Mean nearest-neighbour distance and effective hole mass across crystals that contain lithium

I ran LDA calculations in Quantum ESPRESSO for 11 crystals that contain lithium. The table gives their mean nearest-neighbour distance and effective hole mass.

```
crystal	structure	mean nearest-neighbour distance (Å)	hole mass (mₑ)
LiMgAs	half-Heusler	2.63	0.28
Li2NbBiO6	R3	2.00	1.99
CsLiO	P6_3/mmc	2.36	0.76
RbLiSe	P4/nmm	2.85	0.82
NaLiNb2O6	R3	1.95	2.38
K2Li8TaNbO10	P1	1.95	2.16
NaLiZn3Te4	P-43m	2.65	0.24
Li2Zn3Te4	P-43m	2.62	0.24
KLi4TaO5	P-1	1.95	2.00
Li2CN2	I4/mmm	1.54	1.04
Li7TaO6	R3	1.88	1.12
```

The largest mean nearest-neighbour distance belongs to RbLiSe, with 2.85 Å. The smallest belongs to Li2CN2, with 1.54 Å. Crystals with a larger mean nearest-neighbour distance mostly have a smaller effective hole mass. It is a tendency, not a strict rule. RbLiSe and Li2Zn3Te4 go against this. RbLiSe has the larger mean nearest-neighbour distance, 2.85 Å against 2.62 Å. Yet its effective hole mass is larger, 0.82 mₑ against 0.24 mₑ.

One limit applies to the whole list. The calculations do not show whether the crystals can be made, and some are only on paper.